# On the minimum direct gap and effective electron mass of crystals of space group Pnma

In this table you will find 12 crystals of space group Pnma. I computed their minimum direct gap and effective electron mass with PBE+D3(BJ), running VASP.

```
crystal  minimum direct gap (eV)  electron mass (mₑ)
AsPO4                        4.8                1.22
GeF2                         4.4                1.02
BiSCl                        1.9                0.79
Sb2S3                        1.2                0.52
BiSBr                        2.0                0.38
SbSBr                        1.8                0.38
P2S3                         0.8                0.35
SbSI                         1.7                0.33
BiSeI                        1.5                0.27
Bi2Se3                       0.9                0.26
SbSeI                        1.4                0.26
P2Se3                        0.8                0.21
```

As a rough rule, the larger the effective electron mass, the larger the minimum direct gap, with some exceptions. I would point to P2S3 and SbSeI as a case that goes against this. Although P2S3 has the larger effective electron mass (0.35 mₑ, compared with 0.26 mₑ), its minimum direct gap (0.8 eV) is smaller than that of SbSeI (1.4 eV). The mean minimum direct gap is 1.1 eV for the 4 crystals that contain selenium and 2.3 eV for all others.